### Films that contain selenium, surface energy and mean nearest-neighbour distance

Calculated values, PET-OMat-S in UPET: surface energy and mean nearest-neighbour distance for 7 films that contain selenium, one row per crystal.

| crystal | crystal structure | film | surface energy (J/m²) | mean nearest-neighbour distance (Å) |
|---|---|---|---|---|
| CrCuSe2(11-20) | R3m | 5.5 Å | 0.48 | 2.3926 |
| ZnCd2SeS2(100) | I-4m2 | 6.1 Å | 0.35 | 2.4573 |
| Cd2SeS(11-20) | R-3m | 3.9 Å | 0.30 | 2.5421 |
| BaAg2SnSe4(001) | I222 | 4.3 Å | 0.22 | 2.6444 |
| PdSe2(100) | Pa-3 | 6.2 Å | 0.19 | 2.4737 |
| ZnCdSeS(11-20) | R3m | 4.0 Å | 0.18 | 2.4051 |
| Ni2SeS(11-20) | P-6m2 | 3.6 Å | 0.14 | 2.2660 |

I find no clear relation between the surface energy and the mean nearest-neighbour distance in this table. CrCuSe2(11-20) has the highest surface energy in the table (0.48 J/m²), and Ni2SeS(11-20) has the lowest surface energy (0.14 J/m²).